# Crystals with the half-Heusler structure: calculated linear thermal expansion coefficient at 300 K, Young's modulus, bulk modulus and Grüneisen parameter

This memo covers 11 crystals with the half-Heusler structure. Their linear thermal expansion coefficient at 300 K, Young's modulus, bulk modulus and Grüneisen parameter come from PBEsol calculations run in VASP and are given in the table that follows.

| crystal | linear thermal expansion at 300 K (×10⁻⁶/K) | Young's modulus (GPa) | bulk modulus (GPa) | Grüneisen parameter at 300 K |
|---|---|---|---|---|
| PtRhSi | 7 | 229 | 236.0 | 1.91 |
| TaNiSi | 7 | 209 | 202.7 | 1.62 |
| ZrCoBi | 8 | 178 | 133.8 | 1.68 |
| TiPtGe | 7 | 171 | 167.8 | 1.59 |
| NbFeBi | 8 | 165 | 163.9 | 1.76 |
| LiZnP | 15 | 131 | 70.3 | 1.34 |
| LiAlSi | 12 | 128 | 65.7 | 1.12 |
| MgNiBi | 15 | 100 | 75.7 | 1.69 |
| AlGaAu | 12 | 80 | 105.4 | 1.77 |
| InNiBi | 16 | 78 | 84.5 | 2.11 |
| LuZnSn | 20 | 72 | 68.3 | 2.18 |

The bulk modulus spans a range from 65.7 GPa for LiAlSi up to 236.0 GPa for PtRhSi. In most rows, a higher bulk modulus is paired with a smaller linear thermal expansion coefficient at 300 K. Treat this as a tendency, not a rule. InNiBi and LiAlSi go against this tendency. The bulk modulus of InNiBi (84.5 GPa) is higher than that of LiAlSi (65.7 GPa), yet its linear thermal expansion coefficient at 300 K (16 ×10⁻⁶/K) is larger than the linear thermal expansion coefficient at 300 K of LiAlSi (12 ×10⁻⁶/K).